For 8 films with (001) faces that contain oxygen, the minimum direct gap and electron affinity were calculated in VASP 6.6.1 at the rSCAN level and are listed below. Before these calculations, all structures were relaxed using r2SCAN.

```
crystal	crystal structure	film	minimum direct gap (eV)	electron affinity (eV)
BaWO4(001)	I4_1/a	12.5 Å	5.0	2.29
MgO(001)	rock salt	8.4 Å	4.2	1.32
MgHf2O5(001)	Cmcm	5.2 Å	4.2	1.98
LiScO2(001)	P4_12_12	6.6 Å	3.8	1.44
GeO2(001)	P4_12_12	12.6 Å	2.7	5.69
AgReO4(001)	I4_1/a	11.6 Å	2.4	5.22
Ag2CO3(001)	P2_1/m	14.8 Å	1.2	5.45
SnO2(001)	Pbcn	10.5 Å	1.1	6.52
```

Minimum direct gap and electron affinity tend to move in opposite directions here, with some exceptions. Compare BaWO4(001) with LiScO2(001). The minimum direct gap of BaWO4(001) is larger (5.0 eV against 3.8 eV), yet its electron affinity (2.29 eV) is larger than that of LiScO2(001) (1.44 eV). Minimum direct gap ranges from 1.1 eV for SnO2(001) up to 5.0 eV for BaWO4(001).